The table below lists the shear modulus, density and Debye temperature of 11 crystals that contain titanium, all calculated with PET-OMAD-S in UPET. These results say nothing about whether every crystal listed here can be synthesised, and some are known only from calculations.

```
crystal,shear modulus (GPa),density (g/cm³),elastic Debye temperature (K)
Mg2ZrTiS6 (R3),30.62,3.211,381.5
TiAg2WO6 (R3),31.22,7.904,297.4
Ti2TaVMo2 (Imm2),51.30,9.008,317.8
Ti6Ga2B (P-62m),70.38,5.425,484.7
Ti2TaAl5 (P4/mmm),74.01,5.435,485.8
HfTi2MoSi8 (Pm),84.86,5.739,523.1
Hf2TiMoN4 (R3m),111.02,11.013,482.6
TiNb2CN2 (P3m1),139.99,7.341,665.8
Zr2TiC3 (I4/mmm),152.66,6.210,715.6
TiTaNb2C4 (I-4m2),154.71,8.947,624.0
TiGaN2 (P4/mmm),157.29,6.389,775.5
```

Of all the crystals in the table, TiGaN2 has the highest Debye temperature at 775.5 K, while TiAg2WO6 has the lowest at 297.4 K. Sorting the table by Debye temperature shows the shear modulus mostly rising with it, so crystals with a higher Debye temperature usually have a higher shear modulus. Ti2TaAl5 and Hf2TiMoN4 break the pattern: Ti2TaAl5 has the higher Debye temperature of the two (485.8 K versus 482.6 K), and still its shear modulus (74.01 GPa) is lower than that of Hf2TiMoN4 (111.02 GPa).